### Formation energy, density, band gap and volume per atom of crystals of space group P4/nmm that contain oxygen

We report here the formation energy, density, band gap and volume per atom of 13 crystals of space group P4/nmm that contain oxygen, each calculated with PBE in VASP 6.6.1.

| crystal | formation energy (eV/atom) | density (g/cm³) | band gap (eV) | volume per atom (Å³) |
|---|---|---|---|---|
| Bi4TeSO4 | -0.9206 | 9.00 | 0.000 | 19.56 |
| SrAgOF | -1.9850 | 5.97 | 0.377 | 16.03 |
| LaAgSO | -2.0160 | 6.45 | 1.341 | 18.98 |
| CuPbOF | -1.0307 | 8.60 | 0.259 | 14.76 |
| TaPO5 | -2.5813 | 5.65 | 3.840 | 12.27 |
| Mg3SiO5 | -2.7629 | 3.11 | 3.808 | 10.72 |
| Zn3SiO5 | -1.7990 | 5.10 | 1.740 | 11.00 |
| MoO3 | -1.9643 | 4.05 | 0.000 | 14.75 |
| AgPbOF | -0.9634 | 9.07 | 0.989 | 16.03 |
| CrWO6 | -1.7494 | 4.54 | 0.000 | 15.19 |
| ReMoO6 | -1.7727 | 5.66 | 0.000 | 13.87 |
| Hg3SiO5 | -1.0295 | 9.10 | 0.000 | 14.40 |
| Cd3SiO5 | -1.6578 | 6.08 | 0.951 | 13.52 |

There is a clear tendency for the formation energy to be higher in crystals whose density is higher. Exceptions do occur. LaAgSO has a higher density than CrWO6 (6.45 g/cm³ against 4.54 g/cm³), yet its formation energy is lower (-2.0160 eV/atom against -1.7494 eV/atom). For TaPO5 and ReMoO6, the density is nearly identical (5.65 g/cm³, 5.66 g/cm³), while the formation energy differs clearly (-2.5813 eV/atom, -1.7727 eV/atom).

Band gaps calculated with PBE are usually smaller than measured ones. Volumes obtained with PBE are usually slightly larger than measured ones, so the densities come out slightly too low.